### Calculated change in volume per atom, substitution energy and distance to the site's neighbours for point defects in crystals that contain gallium

The values of change in volume per atom, substitution energy and distance to the site's neighbours below were calculated, not measured. They cover 13 point defects in crystals that contain gallium and were obtained with SevenNet-0 in SevenNet.

| crystal | crystal structure | defect | change in volume (%) | substitution energy (eV) | mean distance to neighbours (Å) |
|---|---|---|---|---|---|
| GaIn3O6 | R3 | N-doped, cell of 40 atoms | 0.68 | 4.4 | 2.14 |
| Al2GaInN4 | P-42m | Zn-doped, cell of 32 atoms | 0.60 | 1.6 | 2.08 |
| Sc2GaInN4 | I4/mmm | Co-doped, cell of 32 atoms | −0.74 | 1.6 | 2.24 |
| Ti2GaCuO6 | R3 | Sn-doped, cell of 40 atoms | 2.31 | 1.3 | 2.10 |
| Ga3InO6 | R3 | Ge-doped, cell of 40 atoms | 0.12 | 1.1 | 1.98 |
| Ga7AsP6 | Imm2 | Ge-doped, cell of 28 atoms | 0.09 | 0.8 | 2.41 |
| Ga3AlAs4 | P-4m2 | Si-doped, +1% biaxial strain in the (001) plane, cell of 32 atoms | −0.31 | 0.7 | 2.44 |
| Mg2Ga3Ru | R-3m | Zn-doped, cell of 24 atoms | −0.18 | 0.2 | 2.84 |
| GaInHgTe4 | I-4 | Cd-doped, cell of 35 atoms | −0.39 | 0.1 | 2.87 |
| GaInSb2 | P-4m2 | Cd-doped, cell of 32 atoms | 0.80 | 0.0 | 2.84 |
| SrAl2GaAs | P3m1 | Si-doped, cell of 30 atoms | −0.61 | −0.1 | 2.54 |
| Li4GaAu2Pb | R3m | In-doped, cell of 32 atoms | −1.34 | −0.4 | 3.01 |
| GaIn5N6 | Pmm2 | S-doped, cell of 24 atoms | 3.94 | −0.4 | 2.52 |

The substitution energy and the distance to the site's neighbours tend to move in opposite directions. One exception involves Cd-doped GaInHgTe4 and S-doped GaIn5N6. Of the two, Cd-doped GaInHgTe4 has the higher substitution energy, 0.1 eV to −0.4 eV. Its distance to the site's neighbours, at 2.87 Å, is larger than the 2.52 Å of S-doped GaIn5N6.

The largest distance to the site's neighbours belongs to In-doped Li4GaAu2Pb. The smallest belongs to Ge-doped Ga3InO6. Averaged over the 3 crystals that contain oxygen, the distance to the site's neighbours is 2.07 Å. The remaining crystals give 2.58 Å. We consider neutral defects only. Each energy assumes that atoms are exchanged with the pure elements.